Crystals of space group C2 compared by volume per atom and band gap

The table below lists the volume per atom and band gap of 18 crystals of space group C2. I calculated all values with PBE in CP2K 2026.2.

```
crystal,volume per atom (Å³),band gap (eV)
ZrTiSi3Ge,16.04,0.00
Al8Cu3Ir,15.23,0.00
Hf2CN,11.95,0.00
Ti2GaSeS2,17.22,0.00
Ti2SiGe3,15.76,0.00
HfTiSi2Ge2,16.31,0.00
Si5Ge6Pb,23.57,0.35
Al3Ga2InSb6,31.37,0.35
Si11Sn,21.48,0.57
Si11Ge,20.65,0.64
In2CdTe2Se2,34.14,0.69
BiSbS3,27.67,1.04
ScGaN2,10.75,1.53
Li4YVO6,9.82,1.82
Si3TeO8,16.02,3.42
Li6HS2Cl,17.46,3.45
Lu2Y2SO5,16.08,3.57
Na2TaNbO6,13.88,3.84
```

The largest volume per atom in the table belongs to In2CdTe2Se2, at 34.14 Å³, and the smallest to Li4YVO6, at 9.82 Å³. Here the band gap and the volume per atom appear to go their own ways.

I should mention that PBE usually overestimates volumes slightly, and the densities therefore come out slightly too low.